These 16 crystals that contain nitrogen are listed with their density and volume per atom, which we calculated with PBE in VASP 6.6.1. Unlike the other columns, the mean atomic mass is fixed by the formula rather than calculated.

| crystal | structure | density (g/cm³) | mean atomic mass (u) | volume per atom (Å³) |
|---|---|---|---|---|
| Pb3P2N2 | Pm | 7.2 | 102 | 23.53 |
| Lu2Y2N3F3 | Pm | 7.1 | 63 | 14.60 |
| AlGaIn2N4 | Pm | 5.8 | 48 | 13.57 |
| ScIn2N3 | P-3m1 | 7.0 | 53 | 12.53 |
| Mg2SiSnN4 | Pc | 4.2 | 31 | 12.50 |
| Cr3SnN | Pm-3m | 7.7 | 58 | 12.40 |
| TiTaW2N4 | P3m1 | 11.0 | 82 | 12.32 |
| ZrWN2 | P-6 | 10.6 | 76 | 11.87 |
| Hf3NbN4 | Cmmm | 12.4 | 86 | 11.46 |
| Nb4N5 | I4/m | 7.2 | 49 | 11.31 |
| HfNb3N4 | R-3m | 9.7 | 64 | 11.01 |
| Ta5WN6 | C2/m | 15.0 | 98 | 10.80 |
| LiZnN | P4/nmm | 4.5 | 29 | 10.53 |
| TiNbVN3 | P3m1 | 6.6 | 39 | 9.82 |
| Ti4MoN5 | R-3m | 6.1 | 36 | 9.69 |
| Al2GaN3 | I4/mmm | 5.2 | 28 | 8.88 |

As the density goes up, the mean atomic mass mostly goes up with it. ZrWN2 breaks this: its density is higher than that of Pb3P2N2, 10.6 g/cm³ against 7.2 g/cm³, yet its mean atomic mass is lower, 76 u against 102 u. Compared with ZrWN2, Pb3P2N2 has heavier atoms but a lower density. Each atom in Pb3P2N2 takes up 23.53 Å³, against 11.87 Å³ in ZrWN2. With density equal to mean atomic mass over volume per atom, the larger volume explains the result. Pb3P2N2 and Lu2Y2N3F3 have nearly the same density, 7.2 g/cm³ and 7.1 g/cm³, but clearly different mean atomic masses, 102 u and 63 u.